Crystals that contain tellurium: density and mean nearest-neighbour distance

Here are 14 crystals that contain tellurium. We calculated their density and mean nearest-neighbour distance with SevenNet-l3i5+D3(BJ), using SevenNet 0.13.0. Everything is calculated except the mean atomic mass. That one you read off the formula.

| crystal | structure | mean atomic mass (u) | density (g/cm³) | mean nearest-neighbour distance (Å) |
|---|---|---|---|---|
| W2Te3Se | P3m1 | 138.24 | 9.885 | 2.668 |
| WMoTeSe3 | P3m1 | 107.38 | 8.460 | 2.572 |
| BiSbTe3 | P2_1/m | 142.71 | 7.293 | 3.028 |
| InBiTe2S | Cm | 122.21 | 7.133 | 2.887 |
| BiSb3Te6 | Cm | 133.99 | 6.964 | 3.031 |
| Bi2Sb2Te2SeS3 | Cm | 109.18 | 6.809 | 2.726 |
| MoTeS | P-3m1 | 85.20 | 6.780 | 2.521 |
| HgCdTe2 | P-4m2 | 142.05 | 6.746 | 2.828 |
| Mo4Te3SeS4 | Cm | 81.15 | 6.733 | 2.496 |
| In6Te5S | Cm | 113.25 | 6.266 | 2.808 |
| CrGeTe3 | R-3 | 101.49 | 6.243 | 2.603 |
| InTe | R3m | 121.21 | 5.760 | 2.830 |
| Ga6In2Te3Se5 | P3m1 | 89.10 | 5.270 | 2.551 |
| Mg4TeSe3 | Cm | 57.72 | 3.490 | 2.587 |

- Now compare the mean atomic mass with the mean nearest-neighbour distance. A higher mean atomic mass mostly comes with a larger mean nearest-neighbour distance.
- But look at W2Te3Se and InTe. W2Te3Se has the higher mean atomic mass, 138.24 u against 121.21 u. Yet its mean nearest-neighbour distance is smaller: 2.668 Å against 2.830 Å.
- For the mean nearest-neighbour distance, the two ends are BiSb3Te6 at 3.031 Å and Mo4Te3SeS4 at 2.496 Å.